For 9 crystals of three elements I ran PET-OMat-S calculations in UPET 0.3.1. The table shows the resulting Debye temperature, volume per atom, bulk modulus and shear modulus.

```
crystal   structure  elastic Debye temperature (K)  volume per atom (Å³)  bulk modulus (GPa)  shear modulus (GPa)
V5CN4          I4/m                         782.49                 8.823               295.8               143.94
InCo3O6          R3                         597.83                 9.690               190.1                98.06
CaBe3O4       I-42m                         595.24                 8.978               140.6                41.22
Si3GeC2        P3m1                         528.31                13.165               133.5                53.15
Ta2NbAl9       Fmmm                         506.78                16.009               128.0                90.80
ZrMnNi2        Amm2                         308.02                14.678               126.4                37.69
Mn2HgSi      P4/mmm                         276.24                14.230               110.6                39.61
ZnCdP4         F222                         325.46                21.028                47.1                29.38
CoPO4        P3_121                         316.15                14.182                25.4                16.14
```

Of all the entries, V5CN4 comes out with the highest bulk modulus (295.8 GPa), while the lowest bulk modulus belongs to CoPO4 (25.4 GPa). Crystals with a higher shear modulus mostly have a higher bulk modulus as well, though not in every case. One case that doesn't fit is Ta2NbAl9 compared with CaBe3O4. The shear modulus of Ta2NbAl9 is 90.80 GPa and that of CaBe3O4 is 41.22 GPa, but the bulk modulus of Ta2NbAl9 (128.0 GPa) is lower than the 140.6 GPa of CaBe3O4.